Calculations with PET-OMat-S in UPET 0.3.1 supply the transverse speed of sound, lattice parameter a, bulk modulus and shear modulus of the 12 crystals of space group F-43m that contain selenium shown below.

```
crystal     transverse speed of sound (km/s)  a (Å)  bulk modulus (GPa)  shear modulus (GPa)
Al4GaHgSe8                             2.057  10.97               56.54                   22
LiInCo4Se8                             1.655  10.38               66.64                   16
ZnCr4NiSe8                             2.247  10.45               70.27                   28
AlMo4Se8                               2.547  10.27               74.90                   42
Sc4MnZnSe8                             2.250  11.12               60.09                   23
MgSc4ZnSe8                             2.272  11.16               58.15                   22
LiAlCo4Se8                             2.162  10.21               71.43                   26
MnAl4HgSe8                             2.280  10.89               63.51                   27
MgCr4CuSe8                             2.214  10.59               67.76                   25
LiScCo4Se8                             1.074  10.35               69.98                    6
VAl4HgSe8                              2.205  10.88               64.49                   25
InMo4Se8                               2.209  10.42               68.74                   32
```

The largest lattice parameter a in the table belongs to MgSc4ZnSe8 (11.16 Å). The smallest is that of LiAlCo4Se8 (10.21 Å). Crystals with a larger lattice parameter a tend, on the whole, to have a lower bulk modulus. Compare ZnCr4NiSe8 and LiInCo4Se8: the lattice parameter a is larger for ZnCr4NiSe8 (10.45 Å against 10.38 Å), whereas the bulk modulus of ZnCr4NiSe8 is higher (70.27 GPa against 66.64 GPa). This does not follow the tendency.